For 11 germanium-doped crystals, the table shows distance to the site's neighbours and substitution energy. These are results of PBE calculations run in VASP.

| crystal | crystal structure | defect | mean distance to neighbours (Å) | substitution energy (eV) |
|---|---|---|---|---|
| MgSiO3 | Imm2 | Ge-doped, cell of 30 atoms | 1.90 | 3.028 |
| AlTlF4 | I4/mcm | Ge-doped, cell of 24 atoms | 2.00 | 6.442 |
| AlGa2Sb3 | Cm | Ge-doped, cell of 24 atoms | 2.75 | 0.788 |
| B2TeS2 | I4_1md | Ge-doped, cell of 30 atoms | 2.47 | 1.152 |
| AlGa2AsP2 | P3m1 | Ge-doped, cell of 24 atoms | 2.45 | 1.947 |
| Al4AsP3 | P-4m2 | Ge-doped, +1.5% biaxial strain in the (001) plane, cell of 32 atoms | 2.50 | 2.248 |
| Al2SiO5 | Pnma | Ge-doped, cell of 32 atoms | 1.75 | 3.642 |
| SiO2 | I-4 | Ge-doped, cell of 36 atoms | 1.75 | 3.720 |
| B6As | R-3m | Ge-doped, cell of 28 atoms | 2.12 | 2.988 |
| Al2Ga3P5 | R3m | Ge-doped, cell of 30 atoms | 2.44 | 2.165 |
| Ba3SrNb2O9 | P-3m1 | Ge-doped, cell of 30 atoms | 1.87 | 6.152 |

Crystals with a larger distance to the site's neighbours mostly have a lower substitution energy. Not every pair follows the tendency. Ge-doped AlTlF4 has a larger distance to the site's neighbours than Ge-doped Al2SiO5 (2.00 Å and 1.75 Å), but its substitution energy is higher (6.442 eV and 3.642 eV).

Defect energies here are for neutral defects, with atoms exchanged with the pure elements.